**Summary of mean nearest-neighbour distance and surface energy for films that contain oxygen**

All values in the table are calculated. They cover the mean nearest-neighbour distance and surface energy of 9 films that contain oxygen and come from MACE-MPA-0+D3(BJ) runs in MACE 0.3.16.

\begin{tabular}{lrrrr}
\hline
crystal & crystal structure & film & mean nearest-neighbour distance (Å) & surface energy (J/m²) \\
\hline
SiO2(0001) & P3\_221 & 16.3 Å & 1.6088 & 2.4 \\
NbVO5(010) & Cm & 7.4 Å & 1.7596 & 0.6 \\
TaAlO4(001) & P2/c & 7.4 Å & 1.8740 & 1.7 \\
ZrTiPb2O6(010) & Amm2 & 4.0 Å & 2.0013 & 1.2 \\
Sr2GaSbO6(100) & I4/m & 5.5 Å & 2.0206 & 1.2 \\
ZrHfO4(010) & P2\_1/m & 7.2 Å & 2.0328 & 1.3 \\
YTaO4(001) & P2\_1 & 5.4 Å & 2.0346 & 2.2 \\
Y2O3(0001) & R-3c & 10.1 Å & 2.1777 & 1.7 \\
Gd2O3(0001) & P-3m1 & 11.7 Å & 2.3075 & 1.2 \\
\hline
\end{tabular}

The values give no clear sign that surface energy and mean nearest-neighbour distance are connected in this set. Of these crystals, SiO2(0001) has the highest surface energy, at 2.4 J/m², whilst NbVO5(010) has the lowest surface energy, at 0.6 J/m².